**Crystals of space group Cm compared by Young's modulus, density, formation energy and mean nearest-neighbour distance**

The table lists the Young's modulus, density, formation energy and mean nearest-neighbour distance of 8 crystals of space group Cm, calculated with PET-OMAD-S in UPET 0.3.1.

| crystal | Young's modulus (GPa) | density (g/cm³) | formation energy (eV/atom) | mean nearest-neighbour distance (Å) |
|---|---|---|---|---|
| AlGa2In3As6 | 74.6 | 5.2 | -0.2548 | 2.50 |
| In6SbP5 | 71.3 | 5.0 | -0.1598 | 2.57 |
| Hf5Nb | 79.0 | 13.0 | 0.0744 | 3.03 |
| YScAl4N6 | 200.9 | 3.8 | -1.5394 | 1.93 |
| YScB4N6 | 266.4 | 4.5 | -1.3043 | 1.67 |
| Al3GaB2N6 | 233.1 | 3.6 | -0.9543 | 1.69 |
| ZrHfTi2Si8 | 229.0 | 5.4 | -0.6844 | 2.52 |
| TaNb3Al8 | 169.0 | 5.9 | -0.3186 | 2.69 |

Where the Young's modulus is higher, the formation energy is mostly lower. Compare Al3GaB2N6 with YScAl4N6: the Young's modulus is 233.1 GPa and 200.9 GPa respectively, so Al3GaB2N6 has the higher Young's modulus, yet its formation energy is higher (-0.9543 eV/atom against -1.5394 eV/atom). The highest Young's modulus belongs to YScB4N6 (266.4 GPa) and the lowest to In6SbP5 (71.3 GPa). Crystals that contain nitrogen (3 of them) have an average Young's modulus of 233.5 GPa, and the others one of 124.6 GPa.